### Computed surface energy and density of states near the Fermi level for films with (001) faces

The table lists surface energy and density of states near the Fermi level for 9 films with (001) faces. All values were calculated with LDA in SIESTA 5.4.2.

```
crystal       crystal structure    film  surface energy (J/m²)  DOS within 0.2 eV of the Fermi level (states/eV per atom)
CrGeTe2(001)               Pnnm   4.0 Å                    0.4                                                        0.3
MgCuO2(001)            I4_1/amd   6.8 Å                    0.8                                                        0.4
Li4RhH4(001)               I4/m   6.1 Å                    0.9                                                        0.2
HfN(001)              rock salt  11.4 Å                    1.9                                                        0.3
NiSi(001)                  Pnma   5.6 Å                    2.5                                                        0.6
VNi2(001)                  Immm  15.0 Å                    3.6                                                        1.0
TaW2(001)                  Fmmm  13.5 Å                    3.8                                                        0.6
Ru(001)                     fcc   5.6 Å                    3.8                                                        1.7
MoB(001)                   Cmcm   7.7 Å                    4.1                                                        0.7
```

The surface energy and the density of states near the Fermi level tend to go together. A higher surface energy usually comes with a higher density of states near the Fermi level. Li4RhH4(001) and CrGeTe2(001) go against this. The surface energy of Li4RhH4(001) is higher, 0.9 J/m² against 0.4 J/m². Yet its density of states near the Fermi level is lower, 0.2 states/eV per atom against 0.3 states/eV per atom.